For 8 point defects in crystals that contain magnesium, I calculated the maximum shift of a host atom, gap between filled and empty levels and defect formation energy with LDA as implemented in VASP 6.6.1. The results are collected in the following table.

| crystal | crystal structure | defect | max. shift of a host atom (Å) | gap between filled and empty levels (eV) | defect formation energy (eV) |
|---|---|---|---|---|---|
| MgTe | zinc blende | Li interstitial, cell of 33 atoms | 0.085 | 0.00 | 0.5 |
| Mg2AlGa3O8 | Imm2 | Mg vacancy, cell of 27 atoms | 0.120 | 0.00 | 9.5 |
| MgCdTe2 | P3m1 | Mg-on-Cd antisite, cell of 36 atoms | 0.025 | 1.40 | -1.0 |
| Mg2ZnO3 | P-3m1 | O vacancy (next to 6 Mg), +1.2% biaxial strain in the (0001) plane, cell of 23 atoms | 0.017 | 1.13 | 7.4 |
| Mg2PtO4 | Imma | O vacancy (next to 3 Mg and 1 Pt), cell of 27 atoms | 0.185 | 0.84 | 4.4 |
| MgGa2O4 | spinel | Ga-on-Mg antisite, cell of 28 atoms | 0.037 | 0.00 | 3.8 |
| MgZnF4 | Cmmm | Mg-on-Zn antisite, cell of 24 atoms | 0.043 | 5.08 | -4.0 |
| Mg2SiGeN4 | Pc | Si-on-Ge antisite, cell of 32 atoms | 0.099 | 3.64 | -2.5 |

- As a rule, though with some exceptions, I find a smaller gap between filled and empty levels for crystals whose defect formation energy is higher.
- The tendency does not hold for the O vacancy in Mg2ZnO3 and the Li interstitial in MgTe. The defect formation energy of the O vacancy in Mg2ZnO3 is higher (7.4 eV, against 0.5 eV for the Li interstitial in MgTe). Its gap between filled and empty levels is larger (1.13 eV, against 0.00 eV).
- In this set, the defect formation energy is highest for the Mg vacancy in Mg2AlGa3O8 and lowest for the Mg-on-Zn antisite in MgZnF4.

The defects are neutral, and their energies are for atoms exchanged with the pure elements.